For each of 10 films with (100) faces, we calculated the electron affinity and band gap with PBE, using GPAW.

| crystal | crystal structure | film | electron affinity (eV) | band gap (eV) |
|---|---|---|---|---|
| ZrO2(100) | I4_1/amd | 8.1 Å | 2.963 | 3.8 |
| MgSiO3(100) | C2/m | 18.9 Å | 3.253 | 4.4 |
| GaIn2As2P(100) | Imm2 | 4.2 Å | 3.435 | 1.7 |
| Li3PSe2S2(100) | P-42_1m | 6.2 Å | 3.454 | 2.4 |
| SiGe5(100) | I-4m2 | 8.1 Å, H-capped | 3.495 | 1.0 |
| Al2B3As5(100) | C2 | 16.5 Å | 3.681 | 0.9 |
| MgZnO2(100) | Pmn2_1 | 9.9 Å | 3.681 | 2.1 |
| Ga6AsP5(100) | C2 | 5.9 Å | 4.815 | 0.4 |
| Al2GaAs3(100) | I-4m2 | 6.1 Å | 4.902 | 0.3 |
| CdSnO3(100) | C2/m | 5.8 Å | 5.964 | 1.0 |

Sorting the table by band gap shows the electron affinity mostly decreasing as the band gap increases. The trend has exceptions. CdSnO3(100) has a larger band gap than Ga6AsP5(100) (1.0 eV against 0.4 eV), yet its electron affinity, 5.964 eV, is larger than that of Ga6AsP5(100), 4.815 eV. The electron affinity ranges from 2.963 eV for ZrO2(100) to 5.964 eV for CdSnO3(100).